All values in the table are calculated. They cover the distance to the site's neighbours, substitution energy and change in volume per atom of 16 point defects in crystals that contain gallium and come from PET-OMat-S runs in UPET.

\begin{tabular}{lrrrrr}
\hline
crystal & crystal structure & defect & mean distance to neighbours (Å) & substitution energy (eV) & change in volume (\%) \\
\hline
GaIn2Sb2As & P3m1 & Zn-doped, cell of 24 atoms & 2.5951 & 0.263 & -2.34 \\
GaCuTe2 & I-42d & Se-doped, cell of 32 atoms & 2.4936 & -0.262 & -1.30 \\
AlGa3In2N6 & P3m1 & Zn-doped, cell of 48 atoms & 2.0298 & 0.255 & -1.15 \\
GaIn2As2P & P3m1 & Mg-doped, cell of 24 atoms & 2.5609 & -0.124 & -1.08 \\
GaInN2 & P3m1 & Sc-doped, cell of 36 atoms & 2.0835 & -3.453 & -0.57 \\
Al5GaAs6 & Pmm2 & S-doped, cell of 48 atoms & 2.5055 & -0.398 & -0.37 \\
GaIr & CsCl type & Si-doped, cell of 32 atoms & 2.5747 & 0.127 & -0.26 \\
AgGaS2 & I-42d & Ti-doped, cell of 32 atoms & 2.3200 & -0.993 & 0.19 \\
SrZrGa4Pd4 & P4mm & Ag-doped, cell of 30 atoms & 2.6879 & 1.138 & 0.75 \\
GaInAsP & P3m1 & Pb-doped, cell of 32 atoms & 2.7034 & 1.040 & 1.07 \\
Ta2GaC & P6\_3/mmc & Sn-doped, cell of 32 atoms & 3.0209 & 0.668 & 1.15 \\
Sc2GaIn3N6 & P4mm & Y-doped, cell of 48 atoms & 2.3845 & 0.327 & 1.17 \\
GaAs & zinc blende & Br-doped, cell of 54 atoms & 2.8288 & 0.590 & 1.57 \\
Al2Ga3As5 & R3m & Te-doped, cell of 30 atoms & 2.7285 & 0.466 & 2.09 \\
GaAlAs2 & R3m & Te-doped, cell of 28 atoms & 2.7211 & 0.405 & 2.13 \\
Na2LiGaAs2 & Cmce & Sn-doped, cell of 24 atoms & 2.8029 & 1.479 & 2.88 \\
\hline
\end{tabular}

- Sn-doped Na2LiGaAs2 has the highest substitution energy in the table (1.479 eV), and Sc-doped GaInN2 the lowest substitution energy (−3.453 eV).
- In most cases a crystal with a higher substitution energy also has a larger distance to the site's neighbours.
- The tendency does not hold for Zn-doped AlGa3In2N6 against S-doped Al5GaAs6: the substitution energy is higher for Zn-doped AlGa3In2N6 (0.255 eV against −0.398 eV), whereas its distance to the site's neighbours is smaller (2.0298 Å against 2.5055 Å).
- Splitting the table, the 3 crystals that contain nitrogen give a mean substitution energy of −0.957 eV, the remainder 0.338 eV.

Defect energies refer to neutral defects, with atoms exchanged with the pure elements.